Results for crystals of three elements: density of states near the Fermi level and net spin moment per atom

For 10 crystals of three elements I computed the density of states near the Fermi level and net spin moment per atom with LDA in FLEUR. The table gives the results. All structures come from an earlier relaxation with PBEsol.

| crystal | structure | DOS within 0.2 eV of the Fermi level (states/eV per atom) | net moment per atom (μB) |
|---|---|---|---|
| FeCo2Ni3 | C2/m | 1.1 | 1.24 |
| MnFeNi6 | P4/mmm | 0.9 | 1.14 |
| MnCoSn | P6_3/mmc | 0.8 | 1.07 |
| Co3Ni2Pd3 | Pmm2 | 1.2 | 0.94 |
| ThMn2Si2 | I4/mmm | 0.8 | 0.60 |
| MnMoB2 | I-4m2 | 0.4 | 0.39 |
| La2CoO4 | I4/mmm | 0.4 | 0.22 |
| CeGa2Ni2 | I4/mmm | 1.6 | 0.07 |
| CoAgMo6 | Pm-3 | 1.2 | 0.02 |
| VFeN2 | P-4m2 | 0.9 | 0.00 |

Across these crystals, the net spin moment per atom shows no clear dependence on the density of states near the Fermi level. Averaged over the 4 crystals that contain nickel, the net spin moment per atom is 0.85 μB, against 0.38 μB for the rest.